Below are 17 point defects in crystals that contain germanium with their change in volume per atom and distance to the site's neighbours. Each value was computed in GPAW at the PBEsol level.

```
crystal	crystal structure	defect	change in volume (%)	mean distance to neighbours (Å)
SiGe3	P-6m2	16.7% In	4.769	2.6294
SnGeSiC	R3m	P-doped, cell of 28 atoms	3.742	2.2531
Ge3N4	P6_3/m	In-doped, cell of 28 atoms	3.207	2.0408
Si3GeSnC3	P3m1	In-doped, cell of 32 atoms	2.511	2.2162
Ge	Ia-3	3.12% Sb	1.735	2.6857
SiGe4Sn	P2_1	Bi-doped, cell of 36 atoms	1.030	2.7576
Si5Ge2C3	Imm2	10% Ga	0.930	2.0478
Mo3Ge	Pm-3n	16.7% W	0.415	2.8548
WSiGe	C2/m	Al-doped, cell of 36 atoms	0.387	2.6835
Mo4Si3Ge5	Pm	20% As	0.386	2.7708
SiGe2	P3m1	Ga-doped, +4.5% biaxial strain in the (0001) plane, cell of 24 atoms	0.323	2.4880
Co4Si3Ge	R3	Ga-doped, cell of 32 atoms	0.124	2.5696
CoGe	P2_13	Ga-doped, cell of 32 atoms	0.036	2.6377
GePb3C2	P3m1	12.5% B	-0.207	2.3411
GeSnTeSe	Pmm2	12.5% Cu, −0.75% biaxial strain in the (001) plane	-0.265	2.6308
Si3Ge5	R3m	B-doped, cell of 32 atoms	-2.630	2.1501
Si3Ge2	C2/m	16.7% Co	-13.933	2.3408
```

The change in volume per atom is largest for SiGe3 with 16.7% In and smallest for Si3Ge2 with 16.7% Co. The two values are 4.769 % and −13.933 %. Plotted against the distance to the site's neighbours, the change in volume per atom shows no clear pattern. GePb3C2 with 12.5% B and Si3Ge2 with 16.7% Co nearly match in distance to the site's neighbours (2.3411 Å, 2.3408 Å). In change in volume per atom they are well apart (−0.207 %, −13.933 %).